### Table of crystals of the CsCl type with shear modulus and lattice parameter a

Below are 9 crystals of the CsCl type. Their shear modulus and lattice parameter a were calculated with MACE-MPA-0. The program was MACE 0.3.16. Unlike the other values, the mean atomic mass is fixed by the formula.

| crystal | shear modulus (GPa) | a (Å) | mean atomic mass (u) |
|---|---|---|---|
| FeCo | 111.71 | 2.8570 | 57.39 |
| MnCo | 105.45 | 2.8747 | 56.94 |
| BeNi | 88.62 | 2.6185 | 33.85 |
| TiZn | 53.95 | 3.1389 | 56.62 |
| MnPd | 42.30 | 3.1208 | 80.68 |
| YCu | 34.52 | 3.4950 | 76.23 |
| MnAu | 23.29 | 3.2168 | 125.95 |
| LaZn | 21.90 | 3.7634 | 102.14 |
| CaY | 13.68 | 4.1762 | 64.49 |

Compare the lattice parameter a with the shear modulus. Where the lattice parameter a is larger, the shear modulus tends to be lower. An exception is FeCo. Its lattice parameter a of 2.8570 Å is larger than the 2.6185 Å of BeNi. Its shear modulus of 111.71 GPa is higher than the 88.62 GPa of BeNi.